### Values of shear modulus and elastic constant C12 for crystals that contain oxygen

We calculated the shear modulus and elastic constant C12 of 9 crystals that contain oxygen with PBEsol, using the unnamed plane-wave code, and collected the results in this table.

```
crystal    structure  shear modulus (GPa)  C12 (GPa)
TiRuPb2O6     P4/mmm                   80     174.97
AlGaCu2O4      P-3m1                   72      83.27
TaNbAg2O6        R-3                   68     129.15
Sr2LiReO6      Fm-3m                   59      73.52
NiO         P4_2/mmc                   57     105.96
Lu3MgO         Pm-3m                   57      48.05
KScNb2O6      P4/mmm                   45     110.06
LaCrSbO       P4/nmm                   42      57.90
La3ScO         Pm-3m                   34      42.29
```

In most cases, the crystals with a higher shear modulus also show a higher elastic constant C12. Sr2LiReO6 and KScNb2O6 go against the trend. With 59 GPa against 45 GPa, Sr2LiReO6 has the higher shear modulus, yet its elastic constant C12 of 73.52 GPa is lower than the 110.06 GPa of KScNb2O6. The highest elastic constant C12 in the table belongs to TiRuPb2O6, at 174.97 GPa, and the lowest elastic constant C12 belongs to La3ScO, at 42.29 GPa.